For 11 crystals that contain tantalum, the formation energy, mean nearest-neighbour distance and density were calculated in VASP with r2SCAN+D3(BJ), and the table collects the results. Unlike the other columns, the mean atomic mass was fixed by the formula alone.

| crystal | structure | mean atomic mass (u) | formation energy (eV/atom) | mean nearest-neighbour distance (Å) | density (g/cm³) |
|---|---|---|---|---|---|
| TaNbS4 | C2/m | 67.0 | -1.2723 | 2.458 | 5.796 |
| Ta3NbS8 | R3m | 74.4 | -1.2672 | 2.462 | 6.347 |
| TaI2Cl2 | Immm | 101.1 | -1.2370 | 2.522 | 5.538 |
| TaNb3TeS7 | Cm | 67.6 | -1.1708 | 2.483 | 5.479 |
| TaMo3S8 | Imm2 | 60.4 | -1.0981 | 2.411 | 5.517 |
| TaAlSe2S2 | Pm | 71.7 | -1.0032 | 2.454 | 5.574 |
| TaNbW2Se4S4 | Pm | 90.5 | -0.9421 | 2.460 | 7.504 |
| TaW3Se3S5 | Cm | 94.1 | -0.9122 | 2.441 | 8.118 |
| TaW2MoSe8 | Pmm2 | 106.4 | -0.7186 | 2.537 | 8.464 |
| TaPtTe2S2 | P2/m | 115.9 | -0.5317 | 2.533 | 7.991 |
| TaSn3Se8 | C2/m | 97.4 | -0.5234 | 2.646 | 6.229 |

As a tendency, crystals with a higher mean atomic mass also showed a larger mean nearest-neighbour distance. This did not hold for TaW3Se3S5 and TaNb3TeS7. TaW3Se3S5 had a higher mean atomic mass (94.1 u, against 67.6 u for TaNb3TeS7), and yet its mean nearest-neighbour distance was smaller: 2.441 Å against 2.483 Å. For mean nearest-neighbour distance, the extremes were TaSn3Se8 at 2.646 Å and TaMo3S8 at 2.411 Å.

These calculations did not show whether all of these crystals can be made, and some exist only on paper.